The minimum direct gaps of crystals that contain tellurium from calculation

Using SIESTA, I obtained the minimum direct gaps of 10 crystals that contain tellurium at the optB88-vdW level. These calculated values are listed in the table. Before these calculations, I had relaxed all structures with HSE06+D3. Unlike the other columns, the mean atomic mass is not a result of the calculations but is fixed by the formula.

```
crystal,structure,mean atomic mass (u),minimum direct gap (eV)
Bi2Te2S,R-3m,141.0,0.35
Sb2Te3,R-3m,125.3,0.17
Bi2Sb2Te3S3,Pm,114.0,0.25
La2Te2S,R-3m,113.0,1.26
In2Bi2Te3S3,Pm,112.7,0.62
Y2Bi2Te3S3,Pm,107.5,0.76
YSiTe3,P-31m,100.0,1.04
Al2Bi2Te3S3,Pm,95.1,0.74
P2Te2S,R-3m,69.8,0.73
TeH4CN2,P2_1/c,21.5,3.30
```

Crystals with a higher mean atomic mass tend to have a smaller minimum direct gap, although the trend is not strict. An exception is La2Te2S: its mean atomic mass of 113.0 u is higher than that of P2Te2S (69.8 u), but its minimum direct gap is larger, 1.26 eV compared with 0.73 eV.

I find the largest minimum direct gap for TeH4CN2 (3.30 eV) and the smallest minimum direct gap for Sb2Te3 (0.17 eV). Averaged over the 7 crystals that contain sulfur, the minimum direct gap is 0.67 eV. For the other crystals the mean is 1.50 eV.